Here we consider 13 crystals of two elements and report their formation energies, which were calculated at the RPA@r2SCAN level with VASP 6.6.1. All calculations start from crystal structures that were first relaxed with r2SCAN. The column for mean atomic mass is derived from the chemical formula rather than from the calculations.

| crystal | structure | formation energy (eV/atom) | mean atomic mass (u) |
|---|---|---|---|
| SiO2 | I-42d | -3.041 | 20 |
| TiRu | Imma | -0.510 | 74 |
| TiAu | P4/nmm | -0.444 | 122 |
| GaSe | rock salt | -0.402 | 74 |
| NbPt | R-3m | -0.364 | 144 |
| Ni2B | I4/mcm | -0.216 | 43 |
| HgSe | zinc blende | -0.204 | 140 |
| AlSb | NiAs type | -0.070 | 74 |
| GaAs | rock salt | -0.037 | 72 |
| GaAs | NiAs type | -0.002 | 72 |
| LiN3 | C2/m | 0.000 | 12 |
| PtS | wurtzite | 0.080 | 114 |
| AlHg2 | I4/mmm | 0.155 | 143 |

In terms of formation energy, the table spans from SiO2, at -3.041 eV/atom, up to AlHg2, at 0.155 eV/atom. Knowing the formation energy of a crystal in this set says little about its mean atomic mass.